Computed volume per atom, maximum zone-centre phonon frequency without LO shift, formation energy and density of selected crystals that contain molybdenum

Calculations with PET-MAD-S 1.6 in UPET supplied the volume per atom, maximum zone-centre phonon frequency without LO shift, formation energy and density shown below for 11 crystals that contain molybdenum.

| crystal | volume per atom (Å³) | max. phonon at Γ, no LO shift (cm⁻¹) | formation energy (eV/atom) | density (g/cm³) |
|---|---|---|---|---|
| TiMoN2 (Pmm2) | 9.82 | 585.43 | −1.260 | 7.26 |
| NbMoN2 (Imm2) | 10.44 | 502.66 | −0.901 | 8.63 |
| HfMo4CN4 (Imm2) | 10.75 | 664.51 | −0.565 | 9.74 |
| Ta5MoC6 (P-3m1) | 10.97 | 630.26 | −0.596 | 13.53 |
| HfNb2MoC4 (C2/m) | 11.25 | 672.75 | −0.624 | 9.38 |
| V3W2MoSi3 (I4mm) | 13.86 | 378.32 | −0.219 | 9.33 |
| MoGe2 (I4/mmm) | 15.02 | 252.72 | −0.095 | 8.89 |
| TiAl4Mo (Amm2) | 15.26 | 369.45 | −0.355 | 4.57 |
| WMoAsP3 (Cm) | 15.38 | 451.80 | −0.401 | 8.05 |
| MoAs (I4_1md) | 16.23 | 269.48 | −0.241 | 8.74 |
| NbMo2 (Fmmm) | 16.45 | 209.27 | −0.044 | 9.59 |

Crystals with a higher formation energy tend to have a lower maximum zone-centre phonon frequency without LO shift, although the relation is not strict. The tendency does not hold for HfMo4CN4 and NbMoN2. With a formation energy of −0.565 eV/atom, HfMo4CN4 exceeds NbMoN2 (−0.901 eV/atom), while its maximum zone-centre phonon frequency without LO shift of 664.51 cm⁻¹ is higher than the 502.66 cm⁻¹ of NbMoN2. Among the entries, 3 crystals contain nitrogen. Their mean formation energy is −0.909 eV/atom, while that of the others is −0.322 eV/atom. In this table the highest formation energy belongs to NbMo2 (−0.044 eV/atom) and the lowest to TiMoN2 (−1.260 eV/atom).